A comparison of defect formation energy, maximum gap near the Fermi level and maximum shift of a host atom in nitrogen vacancies

This table reports calculated defect formation energy, maximum gap near the Fermi level and maximum shift of a host atom for 6 nitrogen vacancies. All values come from PBEsol calculations performed in VASP 6.6.1.

| crystal | crystal structure | defect | defect formation energy (eV) | max. gap near the Fermi level (eV) | max. shift of a host atom (Å) |
|---|---|---|---|---|---|
| Sc3AlN4 | Pm-3m | N vacancy (next to 6 Sc), cell of 31 atoms | 4.0 | 0.580 | 0.057 |
| Sc2GaIn2N5 | R3m | N vacancy (site 3 of 5), cell of 29 atoms | 2.9 | 1.253 | 0.104 |
| ScAlN2 | P3m1 | N vacancy (next to 3 Al and 1 Sc), cell of 35 atoms | 4.8 | 1.428 | 0.124 |
| SiGe5N8 | R-3m | N vacancy (next to 3 Ge and 1 Si), cell of 27 atoms | 2.7 | 0.995 | 0.159 |
| Sn3N4 | P31c | N vacancy (site 1 of 4), cell of 27 atoms | 1.6 | 0.546 | 0.165 |
| Si3Ge3N8 | Pm | N vacancy (site 2 of 8), cell of 27 atoms | 4.4 | 1.476 | 0.220 |

In the majority of cases, the crystals of higher defect formation energy are also those of larger maximum gap near the Fermi level. An exception is the N vacancy in Sc3AlN4. Its defect formation energy (4.0 eV) is higher than that of the N vacancy in Sc2GaIn2N5 (2.9 eV), yet its maximum gap near the Fermi level, 0.580 eV, is smaller than the 1.253 eV of the N vacancy in Sc2GaIn2N5. The defect formation energy ranges from 1.6 eV for the N vacancy in Sn3N4 to 4.8 eV for the N vacancy in ScAlN2. Crystals that contain scandium, 3 in number, show a mean defect formation energy of 3.9 eV, while the others show 2.9 eV. Only neutral defects are considered, and the energies refer to exchange of atoms with the pure elements.